### Point defects in crystals that contain gallium, computed distance to the site's neighbours and change in volume per atom

The table below lists the distance to the site's neighbours and change in volume per atom of 10 point defects in crystals that contain gallium, calculated with MACE-MPA-0 in MACE.

```
crystal      crystal structure                                                               defect  mean distance to neighbours (Å)  change in volume (%)
Ti2GaC                P6_3/mmc                                                               25% Pb                            3.086                   3.9
GaAlN2                    P3m1                                           Ge-doped, cell of 32 atoms                            1.903                   0.4
Al3Ga3As2N4                 Cm                                            C-doped, cell of 24 atoms                            2.038                  -0.3
InGaZnO4                   R3m                                           Re-doped, cell of 28 atoms                            2.085                  -0.4
AlGa2InSb4                Pmm2  Sn-doped, −1.6% biaxial strain in the (001) plane, cell of 32 atoms                            2.839                   1.0
Ga2AsP                   P-4m2                                                             12.5% Ge                            2.458                   0.2
GaInAsN                    R3m                                            C-doped, cell of 28 atoms                            2.021                   0.3
Ga5SbAs4                    Cm                                           Si-doped, cell of 30 atoms                            2.396                  -0.3
AlGaInSb2P              C222_1                                           Si-doped, cell of 24 atoms                            2.615                  -0.5
AlGaIn2As4               P-42m                                           Ge-doped, cell of 32 atoms                            2.537                  -1.2
```

Within this set, the distance to the site's neighbours shows no evident dependence on the change in volume per atom. Ti2GaC with 25% Pb shows the largest distance to the site's neighbours, 3.086 Å, whereas Ge-doped GaAlN2 shows the smallest, 1.903 Å. The mean distance to the site's neighbours is 1.987 Å among the 3 crystals that contain nitrogen and 2.574 Å among those that do not.